Survey of volume per atom, minimum optical phonon frequency and formation energy across crystals of two elements

Calculations with PBE in CP2K give the volume per atom, minimum optical phonon frequency and formation energy of 12 crystals of two elements. The table collects the results. The mean atomic mass in the table was not computed. It is fixed by the chemical formula.

| crystal | volume per atom (Å³) | min. optical phonon at Γ (cm⁻¹) | mean atomic mass (u) | formation energy (eV/atom) |
|---|---|---|---|---|
| IrRu (WC type) | 14.144 | 163.73 | 146.6 | -0.029 |
| PdRu (P4/mmm) | 14.557 | 154.60 | 103.7 | 0.268 |
| WP (I4_1md) | 14.616 | 112.78 | 107.4 | -0.362 |
| NbSi2 (I4/mmm) | 14.877 | 251.77 | 49.7 | -0.432 |
| WSi (WC type) | 15.017 | 325.79 | 106.0 | -0.035 |
| TiW4 (R-3m) | 15.950 | 154.72 | 156.6 | -0.086 |
| TaW2 (I4/mmm) | 16.623 | 159.15 | 182.9 | -0.110 |
| AgS3 (Im-3m) | 17.713 | 117.31 | 51.0 | 0.227 |
| PdSb (NiAs type) | 21.675 | 83.03 | 114.1 | -0.323 |
| GaAs (wurtzite) | 23.890 | -41.32 | 72.3 | -0.355 |
| Ge3Sn (P6_3mc) | 27.317 | 37.94 | 84.1 | 0.066 |
| Nb2Se5 (I4/mmm) | 40.382 | -32.87 | 83.0 | -0.306 |

The volume per atom spans a range from 14.144 Å³ for IrRu to 40.382 Å³ for Nb2Se5. On the whole, the minimum optical phonon frequency is lower where the volume per atom is larger. This is a tendency, not a law. Not every pair follows this. TaW2 has a volume per atom of 16.623 Å³, and WP one of 14.616 Å³. The minimum optical phonon frequency of TaW2 is higher, however, at 159.15 cm⁻¹ compared with 112.78 cm⁻¹. By convention, imaginary phonon frequencies appear in the table with a negative sign. Such a frequency means that this form of the structure is not stable.